**Maximum zone-centre phonon frequency without LO shift and Debye temperature of crystals that contain germanium**

The table lists the maximum zone-centre phonon frequency without LO shift and Debye temperature of 9 crystals that contain germanium, calculated with MACE-MPA-0 in MACE.

\begin{tabular}{lrrr}
\hline
crystal & structure & max. phonon at Γ, no LO shift (cm⁻¹) & elastic Debye temperature (K) \\
\hline
TiNbSi2Ge2 & C2 & 351.6 & 564 \\
Ge2SnPb & P-4m2 & 175.4 & 162 \\
VWSi3Ge & Amm2 & 353.5 & 585 \\
Co2NiRuGe4 & Pm & 257.9 & 377 \\
Mg2SiGeO6 & Cc & 985.2 & 635 \\
Ge2SnC3 & P3m1 & 868.0 & 468 \\
PtIr3Si3Ge & Pm & 400.8 & 355 \\
NiPd5Ge3 & Amm2 & 244.9 & 271 \\
TiVGe & P-62m & 327.8 & 447 \\
\hline
\end{tabular}

- With 635 K, Mg2SiGeO6 shows the highest Debye temperature of the crystals listed, whereas Ge2SnPb shows the lowest Debye temperature, 162 K.
- A higher maximum zone-centre phonon frequency without LO shift generally goes with a higher Debye temperature in this set.
- Comparing Ge2SnC3 with VWSi3Ge gives a counterexample. The maximum zone-centre phonon frequency without LO shift of Ge2SnC3 (868.0 cm⁻¹) exceeds that of VWSi3Ge (353.5 cm⁻¹), while the Debye temperature of Ge2SnC3 (468 K) is lower than that of VWSi3Ge (585 K).
- Another exception is found in PtIr3Si3Ge relative to TiNbSi2Ge2: the maximum zone-centre phonon frequency without LO shift is higher for PtIr3Si3Ge (400.8 cm⁻¹ versus 351.6 cm⁻¹), whereas the Debye temperature is lower for PtIr3Si3Ge (355 K versus 564 K).
- The 4 crystals that contain silicon have a mean Debye temperature of 535 K, the others one of 345 K.